The table lists the maximum atomic spin moment, degree of spin polarisation near the Fermi level, formation energy and density of states near the Fermi level of 6 crystals that contain manganese, calculated with PBE in VASP.

```
crystal             max. spin moment of an atom (μB)  degree of spin polarisation (%)  formation energy (eV/atom)  DOS within 0.2 eV of the Fermi level (states/eV per atom)
KMn2As2 (I4/mmm)                               2.036                               56                     -0.3386                                                       0.65
Mn2Fe2Ni3Pd (Pmmm)                             3.377                               52                      0.0011                                                       1.07
MnFe3Pd2Pt2 (P4mm)                             3.707                               50                     -0.1606                                                       0.69
LaMnCrGe2 (I-4m2)                              2.592                               37                     -0.3803                                                       0.93
MnFe2Co (Imm2)                                 2.352                               32                      0.0462                                                       1.00
MnRu3 (Pmmm)                                   2.022                                6                      0.0881                                                       1.11
```

Formation energy and density of states near the Fermi level mostly rise together here. One exception: KMn2As2 has a higher formation energy than LaMnCrGe2 (-0.3386 eV/atom against -0.3803 eV/atom), while its density of states near the Fermi level is lower (0.65 states/eV per atom against 0.93 states/eV per atom). Averaged over the 3 crystals that contain iron, the formation energy is -0.0378 eV/atom. The remaining crystals average -0.2103 eV/atom.